For 7 crystals that contain platinum, I give the density of states near the Fermi level and Fermi velocity below. These are calculated values, obtained with revPBE as implemented in VASP. I used structures that had already been relaxed with PBEsol. I took the mean atomic mass from the formula, not from the calculations.

| crystal | structure | DOS within 0.2 eV of the Fermi level (states/eV per atom) | mean Fermi velocity (×10⁵ m/s) | mean atomic mass (u) |
|---|---|---|---|---|
| FeCo2Pt | P2/m | 0.9 | 3.00 | 92 |
| CoCuPt2 | Pmmm | 0.9 | 3.52 | 128 |
| PtRh | P4/mmm | 1.7 | 3.93 | 149 |
| Fe2PdPt | Pmmm | 0.6 | 4.52 | 103 |
| MnInNiPt | F-43m | 0.6 | 5.47 | 106 |
| SrZnGaPt | R3m | 0.4 | 6.08 | 104 |
| PdPtTe2 | R3m | 0.5 | 7.97 | 139 |

The Fermi velocity and the density of states near the Fermi level tend to move in opposite directions in this table. PtRh and FeCo2Pt do not fit the tendency. With 3.93 ×10⁵ m/s against 3.00 ×10⁵ m/s, PtRh has the higher Fermi velocity, while its density of states near the Fermi level of 1.7 states/eV per atom is higher than the 0.9 states/eV per atom of FeCo2Pt. PdPtTe2 has the highest Fermi velocity here (7.97 ×10⁵ m/s), while FeCo2Pt has the lowest (3.00 ×10⁵ m/s).